What follows is a table of band gap and lattice parameter a for 6 crystals of space group P4mm that contain fluorine, all of it calculated with PBE in the unnamed plane-wave code.

| crystal | band gap (eV) | a (Å) |
|---|---|---|
| Ba2IBrF2 | 4.38 | 4.5646 |
| La2BiClF2 | 0.23 | 4.4145 |
| Ba2Cd2BiAsF2 | 0.48 | 4.5758 |
| La2AsClF2 | 0.34 | 4.2165 |
| La2SbClF2 | 0.24 | 4.3681 |
| Pb2BrClF2 | 3.02 | 4.1579 |

The largest band gap in the table belongs to Ba2IBrF2, at 4.38 eV, and the smallest to La2BiClF2, at 0.23 eV. Knowing the lattice parameter a of a crystal in this table does not help much in guessing its band gap. Nearly equal lattice parameters a need not mean similar band gaps. Ba2IBrF2 has 4.5646 Å and 4.38 eV, Ba2Cd2BiAsF2 has 4.5758 Å and 0.48 eV. In the series La2AsClF2 0.34 eV, La2SbClF2 0.24 eV, La2BiClF2 0.23 eV, one element is replaced by its heavier neighbour in the same group each time, and the band gap goes down each time.